## Calculated band gaps for crystals that contain zirconium

What follows is a table of band gaps for 6 crystals that contain zirconium, computed with PBE in GPAW. For the structures themselves, a prior relaxation with PBEsol was used. Unlike the other columns, the mean atomic mass follows from the formula alone.

| crystal | mean atomic mass (u) | band gap (eV) |
|---|---|---|
| Zr2TiMoSi8 (P2) | 45.91 | 0.00 |
| ZrTiO4 (P2_1) | 33.85 | 2.62 |
| ZrTiN2 (P4/mmm) | 41.78 | 0.00 |
| Zr2HfNbO8 (Pmm2) | 48.49 | 0.00 |
| ZrPbSeO2 (P4/mmm) | 81.88 | 0.95 |
| Ba2ZrTiO6 (P4mm) | 50.97 | 2.43 |

Comparing mean atomic mass with band gap across the table, I don't see a clear pattern.